Each row is one of 11 crystals that contain carbon, with its minimum optical phonon frequency, volume per atom and density as calculated with SevenNet-l3i5 in SevenNet.

```
crystal      structure  min. optical phonon at Γ (cm⁻¹)  volume per atom (Å³)  density (g/cm³)
HfV2CN2           P3m1                          -212.77                   9.9              9.0
TiRuCN            P3m1                           -60.38                  10.3              7.0
Ta4CrC5           R-3m                            50.88                  10.8             12.8
HfTa2W2C5         Imm2                           -77.70                  11.2             14.4
Mo6C5             C2/m                            74.89                  11.3              8.5
SiSnC2            P3m1                            86.95                  13.2              5.4
Sc2CO              R3m                           120.28                  14.8              3.3
In2Pt10CS         Pmmm                          -253.28                  15.8             16.7
Zr3Ti3In2C2       Pmmm                            73.20                  17.1              6.5
TiTaSnC           P3m1                           -68.70                  18.5              8.1
La6ZnAlC2       P4/mmm                           -54.65                  28.3              5.6
```

Nothing in the table has a minimum optical phonon frequency above that of Sc2CO, 120.28 cm⁻¹, or below that of In2Pt10CS, -253.28 cm⁻¹. Broadly, crystals with a higher minimum optical phonon frequency have a lower density, though not every pair follows this. Not every pair fits. With 50.88 cm⁻¹, Ta4CrC5 has a higher minimum optical phonon frequency than TiTaSnC (-68.70 cm⁻¹), and still its density of 12.8 g/cm³ is higher than that of TiTaSnC, 8.1 g/cm³. One thing to keep in mind with this table: the negative frequencies aren't really negative. They're imaginary frequencies written with a minus sign, and an imaginary frequency means the structure isn't stable as it stands.